# Mean nearest-neighbour distance, ionisation energy, band gap and surface energy of films that contain chlorine

The values below are calculated, not measured. They give the mean nearest-neighbour distance, ionisation energy, band gap and surface energy of 15 films that contain chlorine, from r2SCAN runs in VASP.

| crystal | crystal structure | film | mean nearest-neighbour distance (Å) | ionisation energy (eV) | band gap (eV) | surface energy (J/m²) |
|---|---|---|---|---|---|---|
| CaCl2(010) | Pnnm | 9.6 Å | 2.6963 | 8.1 | 5.94 | 0.32 |
| PbCl2(010) | Pnma | 6.7 Å | 2.8108 | 7.6 | 3.25 | 0.21 |
| CsClO4(001) | F-43m | 12.1 Å | 1.7561 | 7.4 | 6.31 | 0.07 |
| NaCl(001) | rock salt | 11.2 Å | 2.7786 | 7.0 | 5.95 | 0.20 |
| Na3BrCl2(110) | I4/mmm | 11.4 Å | 2.7884 | 6.8 | 5.55 | 0.18 |
| KClO3(11-20) | R3m | 11.4 Å | 1.7505 | 6.8 | 5.86 | 0.18 |
| PbClF(11-20) | P6_3/mmc | 6.4 Å | 2.5243 | 6.5 | 3.77 | 0.41 |
| SrCl2(110) | fluorite | 12.2 Å | 2.9651 | 6.4 | 5.29 | 0.33 |
| Rb2TeCl6(111) | Fm-3m | 6.1 Å | 2.7432 | 6.3 | 2.96 | 0.08 |
| KCl(110) | CsCl type | 13.2 Å | 3.2402 | 5.8 | 5.11 | 0.24 |
| AgCl(001) | rock salt | 13.6 Å | 2.7478 | 5.6 | 1.49 | 0.23 |
| MgCdAsCl(11-20) | P3m1 | 4.4 Å | 2.4638 | 5.6 | 1.69 | 0.27 |
| YTeCl(11-20) | P6_3mc | 8.5 Å | 2.7153 | 5.6 | 2.16 | 0.46 |
| Cs3BrCl2(10-10) | P-3m1 | 8.6 Å | 3.2896 | 5.4 | 4.16 | 0.29 |
| Ba2TlPCl2(11-20) | P-6m2 | 8.9 Å | 3.0233 | 2.8 | 0.69 | 0.40 |

Of all crystals here, CaCl2(010) has the highest ionisation energy. Its value is 8.1 eV. The lowest ionisation energy belongs to Ba2TlPCl2(11-20), with 2.8 eV. Crystals with a higher ionisation energy mostly have a larger band gap as well. There are exceptions.

SrCl2(110) and PbCl2(010) are a counterexample. With 7.6 eV against 6.4 eV, PbCl2(010) has the higher ionisation energy. But its band gap is smaller: 3.25 eV, against 5.29 eV for SrCl2(110). Compare Rb2TeCl6(111) with Cs3BrCl2(10-10) as well. Their ionisation energies are 6.3 eV and 5.4 eV, so the ionisation energy of Rb2TeCl6(111) is higher. Their band gaps are 2.96 eV and 4.16 eV. The band gap of Rb2TeCl6(111) is thus smaller, which again goes against the trend. SrCl2(110) and Rb2TeCl6(111) are close in ionisation energy, with 6.4 eV and 6.3 eV. In band gap they are far apart, at 5.29 eV and 2.96 eV.